### Table of band gap and density for crystals of space group P-4m2

Calculations with r2SCAN in the unnamed plane-wave code supplied the band gap and density of the 7 crystals of space group P-4m2 shown in the table. The mean atomic mass is not a calculated result but follows directly from the chemical formula. These calculations do not show whether every crystal listed can actually be made. Some are known only on paper.

```
crystal       band gap (eV)  mean atomic mass (u)  density (g/cm³)
NbAl2W5                0.00                   133           14.155
La2CdNiSb4             0.00                   117            7.420
HgPbSe2                0.38                   141            6.801
Al3AuAs2Se2            1.04                    73            5.149
ZnSnP2                 0.86                    62            4.524
Cs3TlSn2Cl12           3.13                    70            3.777
AlBN2                  3.63                    16            3.389
```

A higher density tends to go with a smaller band gap, although not in every case. One departure from the trend concerns Al3AuAs2Se2 and ZnSnP2. The density is 5.149 g/cm³ for Al3AuAs2Se2 and 4.524 g/cm³ for ZnSnP2, while the band gap is 1.04 eV and 0.86 eV respectively, so the band gap of Al3AuAs2Se2 is larger.